### Project table of crystals that contain nitrogen with density of states near the Fermi level, volume per atom and density

Below are calculated density of states near the Fermi level, volume per atom and density for 13 crystals that contain nitrogen. The method throughout is vdW-DF, and the code is SIESTA. The mean atomic mass is not a calculated result. It follows directly from the formula.

```
crystal,DOS within 0.2 eV of the Fermi level (states/eV per atom),volume per atom (Å³),mean atomic mass (u),density (g/cm³)
TaN (NiAs type),0.17,11.09,97.48,14.59
TaN (WC type),0.03,11.20,97.48,14.45
WN (wurtzite),0.72,12.23,98.92,13.43
HfN (rock salt),0.32,12.11,96.25,13.19
Hf4NbN5 (I4/mmm),0.31,11.93,87.69,12.21
ZrHf4N5 (I4/mmm),0.33,12.17,87.52,11.95
Hf4TiN5 (I4/mmm),0.37,11.74,83.19,11.76
NbWCN (R3m),0.38,11.31,75.69,11.12
HfTiN2 (P4/mmm),0.44,11.15,63.59,9.47
Nb4CN3 (Cmmm),0.43,11.36,53.21,7.78
ZrN (rock salt),0.35,12.53,52.62,6.97
ZrNbN2 (P3m1),0.74,14.78,53.04,5.96
Ti2VN3 (I4/mmm),0.60,9.68,31.45,5.40
```

There is a rough trend in the table: a higher density mostly comes with a lower density of states near the Fermi level. For WN and ZrN the rule breaks down. The density is 13.43 g/cm³ for WN and 6.97 g/cm³ for ZrN, while the density of states near the Fermi level is 0.72 states/eV per atom for WN and 0.35 states/eV per atom for ZrN, so the density of states near the Fermi level of WN is higher. Although WN and HfN are close in density (13.43 g/cm³ and 13.19 g/cm³), they are well apart in density of states near the Fermi level (0.72 states/eV per atom and 0.32 states/eV per atom). The density of states near the Fermi level ranges from 0.03 states/eV per atom for TaN (WC type) up to 0.74 states/eV per atom for ZrNbN2.